Results for crystals of space group Pmmm that contain germanium: Young's modulus, mean nearest-neighbour distance, minimum optical phonon frequency and longitudinal speed of sound

Here you will find 8 crystals of space group Pmmm that contain germanium together with their Young's modulus, mean nearest-neighbour distance, minimum optical phonon frequency and longitudinal speed of sound. Every value comes from a PET-MAD-S 1.6 calculation run in UPET.

<table>
<tr><th>crystal</th><th>Young's modulus (GPa)</th><th>mean nearest-neighbour distance (Å)</th><th>min. optical phonon at Γ (cm⁻¹)</th><th>longitudinal speed of sound (km/s)</th></tr>
<tr><td>TaNbSiGe</td><td>165.2</td><td>2.608</td><td>-90.0</td><td>5.1</td></tr>
<tr><td>Ta2SiGe</td><td>199.2</td><td>2.592</td><td>-110.1</td><td>4.8</td></tr>
<tr><td>NbVSiGe</td><td>152.6</td><td>2.571</td><td>-89.8</td><td>5.8</td></tr>
<tr><td>Zr3GeO8</td><td>251.8</td><td>2.019</td><td>61.5</td><td>7.9</td></tr>
<tr><td>W3GeO8</td><td>361.9</td><td>1.933</td><td>60.5</td><td>6.8</td></tr>
<tr><td>CdGeB4</td><td>122.1</td><td>2.064</td><td>-106.3</td><td>5.7</td></tr>
<tr><td>CsGeI2Br</td><td>24.6</td><td>3.119</td><td>-111.8</td><td>2.6</td></tr>
<tr><td>TiVGe2</td><td>129.8</td><td>2.590</td><td>-37.0</td><td>5.4</td></tr>
</table>

Crystals with a higher longitudinal speed of sound tend to have a higher minimum optical phonon frequency as well, though not in every case. The trend does not hold for NbVSiGe and TiVGe2. NbVSiGe has a higher longitudinal speed of sound than TiVGe2 (5.8 km/s and 5.4 km/s). Its minimum optical phonon frequency of -89.8 cm⁻¹ is still lower than the -37.0 cm⁻¹ of TiVGe2.

The highest minimum optical phonon frequency in this set belongs to Zr3GeO8 (61.5 cm⁻¹). The lowest belongs to CsGeI2Br (-111.8 cm⁻¹). Averaged over the 3 crystals that contain silicon, the minimum optical phonon frequency is -96.6 cm⁻¹. For the remaining crystals it is -26.6 cm⁻¹. The phonon frequencies are listed below. Any negative number here marks an imaginary frequency, which shows that the structure is unstable in this form.